For 9 point defects in crystals that contain tellurium, the maximum gap near the Fermi level and maximum atomic spin moment below were computed with PBE0 using VASP. Before these calculations, the structures were relaxed using PBEsol.

\begin{tabular}{lrrrr}
\hline
crystal & crystal structure & defect & max. gap near the Fermi level (eV) & max. spin moment of an atom (μB) \\
\hline
HgCdTe2 & P3m1 & Cd-on-Te antisite (next to 1 Cd and 3 Hg), cell of 36 atoms & 0.977 & 0.000 \\
SrLi3GaTe4 & P-43m & Hg-doped, cell of 36 atoms & 1.532 & 0.069 \\
ZnAl2Te2Se2 & C2 & 10\% Si & 1.150 & 0.137 \\
CdTe & zinc blende & Bi-doped, cell of 32 atoms & 0.889 & 0.207 \\
MgTe & wurtzite & 5.56\% Ga & 1.793 & 0.235 \\
MgZnCd2Te3Se & P1 & Cd vacancy (site 1 of 2), cell of 31 atoms & 1.563 & 0.276 \\
ZnTe & wurtzite & Bi-doped, cell of 36 atoms & 1.585 & 0.285 \\
Mg3CdTe3Se & Pmm2 & Mg vacancy (next to 4 Te), cell of 31 atoms & 1.758 & 0.321 \\
ZnCd2Te3 & I-4m2 & Mn-doped, cell of 30 atoms & 2.505 & 4.427 \\
\hline
\end{tabular}

Crystals with a larger maximum atomic spin moment mostly have a larger maximum gap near the Fermi level as well. The trend fails for Bi-doped CdTe against Hg-doped SrLi3GaTe4. With the larger maximum atomic spin moment (0.207 μB against 0.069 μB), Bi-doped CdTe has the smaller maximum gap near the Fermi level (0.889 eV against 1.532 eV). At the extremes of maximum atomic spin moment stand Mn-doped ZnCd2Te3 with 4.427 μB and the Cd-on-Te antisite in HgCdTe2 with 0.000 μB.